Table of Debye temperature, mean nearest-neighbour distance and elastic constant C12 for crystals of space group P-6

We calculated the Debye temperature, mean nearest-neighbour distance and elastic constant C12 of 9 crystals of space group P-6 with PET-OMat-S, using UPET 0.3.1, and list them in the following table.

```json
[
  {"crystal": "TaNb2V3N6", "elastic Debye temperature (K)": 667.35, "mean nearest-neighbour distance (Å)": 1.9941, "C12 (GPa)": 228.00},
  {"crystal": "Ta3V2CrC6", "elastic Debye temperature (K)": 490.12, "mean nearest-neighbour distance (Å)": 2.0265, "C12 (GPa)": 238.84},
  {"crystal": "NbVC2", "elastic Debye temperature (K)": 581.43, "mean nearest-neighbour distance (Å)": 2.0632, "C12 (GPa)": 197.63},
  {"crystal": "TaNbN2", "elastic Debye temperature (K)": 578.63, "mean nearest-neighbour distance (Å)": 2.0876, "C12 (GPa)": 213.14},
  {"crystal": "Ta2NbC3", "elastic Debye temperature (K)": 475.46, "mean nearest-neighbour distance (Å)": 2.1474, "C12 (GPa)": 194.48},
  {"crystal": "Ti3Co3SiGe2", "elastic Debye temperature (K)": 481.77, "mean nearest-neighbour distance (Å)": 2.4232, "C12 (GPa)": 106.96},
  {"crystal": "AlPd6BBi", "elastic Debye temperature (K)": 227.70, "mean nearest-neighbour distance (Å)": 2.4292, "C12 (GPa)": 119.26},
  {"crystal": "Zr3Co3SiGe2", "elastic Debye temperature (K)": 415.95, "mean nearest-neighbour distance (Å)": 2.5430, "C12 (GPa)": 102.40},
  {"crystal": "Ca3Ag3As2P", "elastic Debye temperature (K)": 313.63, "mean nearest-neighbour distance (Å)": 2.8148, "C12 (GPa)": 34.06}
]
```

- Crystals with a higher elastic constant C12 tend to have a smaller mean nearest-neighbour distance.
- The trend does not hold for Ta3V2CrC6 and TaNb2V3N6, among others: Ta3V2CrC6 has the higher elastic constant C12 of the two (238.84 GPa against 228.00 GPa) but a larger mean nearest-neighbour distance (2.0265 Å against 1.9941 Å).
- Ca3Ag3As2P has the largest mean nearest-neighbour distance (2.8148 Å) and TaNb2V3N6 the smallest mean nearest-neighbour distance (1.9941 Å).

Whether each of these crystals can actually be made is not settled by such calculations, and some are known only in theory.